Point defects in crystals that contain oxygen, calculated gap between filled and empty levels and maximum atomic spin moment

For 8 point defects in crystals that contain oxygen, gap between filled and empty levels and maximum atomic spin moment were calculated with HSE06 using VASP. The results are listed below. Crystal structures were relaxed beforehand with r2SCAN.

| crystal | crystal structure | defect | gap between filled and empty levels (eV) | max. spin moment of an atom (μB) |
|---|---|---|---|---|
| LaNbO4 | I4_1/a | Hf-doped, cell of 48 atoms | 0.000 | 0.1 |
| BaTiO3 | Amm2 | O vacancy (next to 2 Ti), cell of 29 atoms | 0.000 | 0.4 |
| B6O | R-3m | 25% N | 0.730 | 0.4 |
| Nb2Cu3O8 | P-1 | Mo-doped, cell of 26 atoms | 0.541 | 0.7 |
| PbTiO3 | P4mm | Ir-doped, cell of 40 atoms | 1.738 | 0.8 |
| LaAlO3 | R-3c | 12.5% Ru | 2.182 | 0.8 |
| BaCu2O2 | I4_1/amd | Ni-doped, cell of 30 atoms | 2.436 | 1.0 |
| LiLa2FeO6 | R-3 | Fe vacancy, cell of 39 atoms | 1.895 | 2.8 |

In most pairs of crystals, the one with the larger maximum atomic spin moment also has the larger gap between filled and empty levels. An exception: Mo-doped Nb2Cu3O8 has a maximum atomic spin moment of 0.7 μB against 0.4 μB for B6O with 25% N, so the larger value, but a gap between filled and empty levels of 0.541 eV against 0.730 eV, which is smaller.